## Young's modulus, volume per atom and longitudinal speed of sound in a set of crystals of space group P4/mmm

We calculated the Young's modulus, volume per atom and longitudinal speed of sound of 13 crystals of space group P4/mmm with PBEsol, using VASP, and the results are collected in the table. The mean atomic mass is not a calculated result. It follows directly from the formula.

\begin{tabular}{lrrrr}
\hline
crystal & Young's modulus (GPa) & volume per atom (Å³) & longitudinal speed of sound (km/s) & mean atomic mass (u) \\
\hline
Ba2TeS & 53 & 37.16 & 3.670 & 108.6 \\
CaPbTe2 & 60 & 32.62 & 3.402 & 125.6 \\
Ti2TaAl5 & 203 & 15.76 & 6.582 & 51.4 \\
LuIn2Si & 84 & 20.99 & 3.712 & 108.2 \\
Mg5HgO6 & 182 & 10.56 & 6.574 & 34.8 \\
AlCuRh2 & 234 & 12.81 & 5.910 & 74.1 \\
Na2BrF & 40 & 20.57 & 4.057 & 36.2 \\
CsKH2 & 21 & 27.15 & 2.962 & 43.5 \\
TiPd & 177 & 14.93 & 5.553 & 77.1 \\
RuOsSi2 & 338 & 12.52 & 6.378 & 86.9 \\
Ba2SeS & 61 & 33.47 & 3.972 & 96.4 \\
BaSrPCl & 58 & 30.57 & 4.232 & 72.8 \\
NbVC2 & 529 & 10.01 & 9.321 & 42.0 \\
\hline
\end{tabular}

As a rule, though not a strict one, the crystals with a higher longitudinal speed of sound are also those with a higher Young's modulus. Na2BrF does not fit this tendency: its longitudinal speed of sound is higher than that of CaPbTe2 (4.057 km/s against 3.402 km/s), yet its Young's modulus is lower (40 GPa against 60 GPa). Of all the crystals listed, NbVC2 has the highest Young's modulus (529 GPa) and CsKH2 the lowest (21 GPa). Averaged over the 3 crystals that contain barium, the Young's modulus comes to 57 GPa. For the remaining crystals the mean is 187 GPa.